VASP 6.6.1 calculations with PBE+D3(BJ) provided the volume per atom, maximum atomic spin moment and density of the 8 crystals of three elements in the table.

| crystal | structure | volume per atom (Å³) | max. spin moment of an atom (μB) | density (g/cm³) |
|---|---|---|---|---|
| ZnCuCl4 | P-4m2 | 23.36 | 0.5 | 3.2 |
| Mn2CrO6 | Cmce | 10.97 | 2.8 | 4.3 |
| CuHgCl4 | P-4m2 | 25.56 | 0.5 | 4.4 |
| V2SeS3 | P-6m2 | 17.14 | 0.8 | 4.5 |
| LaNdBr4 | C2/m | 28.54 | 3.5 | 5.8 |
| OsI2Br2 | Cmmm | 28.50 | 0.4 | 7.0 |
| ReSeS | Imm2 | 18.59 | 0.5 | 8.9 |
| VPt3Te8 | P2/m | 24.49 | 1.8 | 9.4 |

The maximum atomic spin moment is largest for LaNdBr4, at 3.5 μB, and smallest for OsI2Br2, at 0.4 μB. The volume per atom does not vary in any consistent way with the maximum atomic spin moment among these crystals.